**Volume per atom, formation energy and maximum atomic spin moment of crystals of space group Cmcm**

We calculated volume per atom, formation energy and maximum atomic spin moment for 17 crystals of space group Cmcm with PBE+U, using VASP 6.6.1, and put the results in the table below. Just to be clear, the mean atomic mass comes from the formula, not from the calculations. One caveat: whether all of these crystals can be made is not something this kind of calculation shows, and some exist only on paper.

| crystal | mean atomic mass (u) | volume per atom (Å³) | formation energy (eV/atom) | max. spin moment of an atom (μB) |
|---|---|---|---|---|
| EuIr3Pb6 | 197 | 26.1 | 0.020 | 6.77 |
| EuGa2Ge4 | 83 | 22.9 | -0.230 | 6.75 |
| Gd3ZnNi3 | 102 | 19.6 | -0.390 | 6.98 |
| Gd2CdRh2Sn3 | 124 | 23.1 | -0.634 | 6.92 |
| FeNO4 | 22 | 10.1 | -0.776 | 4.28 |
| CrNi2O5 | 31 | 10.9 | -1.289 | 2.21 |
| RbLiCrO3 | 32 | 13.3 | -2.033 | 2.12 |
| CsLiCrO3 | 40 | 17.0 | -2.034 | 2.04 |
| NbFeO3 | 39 | 11.8 | -2.202 | 3.70 |
| LiVFeO4 | 25 | 11.5 | -2.219 | 3.74 |
| Sr4NiCuO6 | 47 | 15.1 | -2.370 | 1.35 |
| Sr3CrRu2O9 | 44 | 12.6 | -2.385 | 2.76 |
| SrLi2V2O7 | 26 | 10.7 | -2.562 | 0.00 |
| CsKCrF5 | 40 | 19.0 | -3.038 | 2.89 |
| Lu3CrPbO8 | 70 | 13.7 | -3.049 | 1.10 |
| HfInNiF7 | 48 | 14.8 | -3.170 | 1.86 |
| Al2NiF9 | 24 | 13.2 | -3.208 | 2.35 |

EuIr3Pb6 has the largest volume per atom here, 26.1 Å³. At the other end is FeNO4, with 10.1 Å³. In most cases, a crystal with a larger volume per atom also has a higher mean atomic mass. It doesn't hold for CsKCrF5 compared with Lu3CrPbO8. Its volume per atom is larger (19.0 Å³ against 13.7 Å³), yet its mean atomic mass, at 40 u, is lower than that of Lu3CrPbO8, at 70 u.